The table below lists minimum direct gaps for 19 crystals that contain zirconium. These are calculated values, obtained with mBJ using VASP. All structures used here come from an earlier relaxation with r2SCAN. Keep in mind that the average atomic mass is simply worked out from the formula and involves no calculation of the crystal.

| crystal | structure | minimum direct gap (eV) | mean atomic mass (u) |
|---|---|---|---|
| Zr2HfPb3O9 | Cmmm | 3.493 | 75 |
| PbZrO3 | Pbam | 3.792 | 69 |
| Ba3ZrTi2O9 | P4mm | 2.915 | 50 |
| ZrSnO3 | P4mm | 2.897 | 52 |
| ZrHf2Pb3O9 | Cmmm | 3.512 | 81 |
| ZrAl2PbO6 | I-42m | 3.195 | 45 |
| Zr2Al2O7 | C2/m | 4.790 | 32 |
| Sc2Zr2O7 | Fd-3m | 3.212 | 35 |
| ZrSnO4 | P2_1/c | 4.117 | 46 |
| Zr2HfTiO8 | I-42m | 4.520 | 45 |
| ZrCoBi | half-Heusler | 1.741 | 120 |
| ZrO2 | P2_1/c | 4.663 | 41 |
| ZrTi2O6 | Immm | 2.799 | 31 |
| PbZrO3 | I4/m | 3.522 | 69 |
| ZrTiSnPb3O9 | Cm | 3.645 | 68 |
| Sr2ZrTiO6 | I4/m | 3.615 | 41 |
| Zr3N2O3 | Cmc2_1 | 3.599 | 44 |
| La2Zr2O7 | Fd-3m | 4.751 | 52 |
| Sr2ZrTiO6 | Fm-3m | 3.453 | 41 |

In this table there is no clear relation between the minimum direct gap and the mean atomic mass. With minimum direct gaps of 3.512 eV and 3.453 eV, ZrHf2Pb3O9 and Sr2ZrTiO6 (Fm-3m) are very close in minimum direct gap. Their mean atomic masses, 81 u and 41 u, are not. At the top end of the minimum direct gap column sits Zr2Al2O7 with 4.790 eV. At the bottom end sits ZrCoBi with 1.741 eV.